**Crystals that contain oxygen: computed static permittivity, birefringence and volume per atom**

The static permittivity, birefringence and volume per atom given below were computed for 8 crystals that contain oxygen at the r2SCAN level, with the unnamed code used for all runs.

```
crystal	structure	static relative permittivity	birefringence, extraordinary less ordinary index	volume per atom (Å³)
CsKNb2O6	R3m	16	-0.1564	14.13
MgSc2HfO6	R3	17	-0.0623	11.58
HfPbO3	R3m	44	-0.0370	14.40
HfO2	I4_1/amd	13	-0.0188	14.01
ThO2	fluorite	21	0.0000	14.65
SrCa3O4	Pm-3m	18	0.0000	14.72
Mg2TiO4	spinel	10	0.0000	10.50
BPO4	I-4	5	0.0066	10.51
```

- Of all entries, SrCa3O4 has the largest volume per atom, at 14.72 Å³, while Mg2TiO4 has the smallest volume per atom, at 10.50 Å³.
- Static permittivity and volume per atom follow each other loosely: the crystals with a higher static permittivity are mostly those with a larger volume per atom.
- Exceptions exist, such as HfPbO3 compared with SrCa3O4. The static permittivity of HfPbO3 (44) is higher than that of SrCa3O4 (18), but its volume per atom (14.40 Å³) is smaller than 14.72 Å³.